# Calculated density, mean nearest-neighbour distance and minimum direct gap of crystals that contain gallium

For this exercise I calculated the density, mean nearest-neighbour distance and minimum direct gap of 12 crystals that contain gallium with PBE+D3, running GPAW, and collected the results in the table below. The mean atomic mass in the table is not a result of the calculations. It follows from the formula alone.

```
crystal     structure  density (g/cm³)  mean nearest-neighbour distance (Å)  mean atomic mass (u)  minimum direct gap (eV)
Ga2AsP          P-4m2             4.60                                2.419                 61.34                      0.9
GaAlN2           P3m1             4.59                                1.920                 31.18                      2.7
AlGaAsP        Pmc2_1             3.82                                2.399                 50.65                      1.3
GaIn3P4         P-4m2             4.56                                2.500                 67.26                      0.7
AlGaInP3         P3m1             3.77                                2.417                 50.74                      0.8
GaP              R-3m             3.98                                2.311                 50.35                      1.2
Ga3InTe4         P3m1             5.37                                2.633                104.30                      0.2
GaBPN             R3m             4.32                                1.776                 31.38                      0.7
Ga2SeS           P3m1             4.41                                2.423                 62.62                      1.1
GaAlAs2           R3m             4.39                                2.472                 61.64                      0.8
GaInP2          P-4m2             4.40                                2.443                 61.62                      0.9
GaAs      zinc blende             5.11                                2.480                 72.32                      0.3
```

Crystals with a larger mean nearest-neighbour distance mostly have a higher mean atomic mass as well. Not every pair fits. The mean atomic mass of GaAlN2 is lower than that of GaBPN (31.18 u against 31.38 u), although the mean nearest-neighbour distance of GaAlN2 is larger (1.920 Å against 1.776 Å). The mean nearest-neighbour distance ranges from 1.776 Å for GaBPN up to 2.633 Å for Ga3InTe4.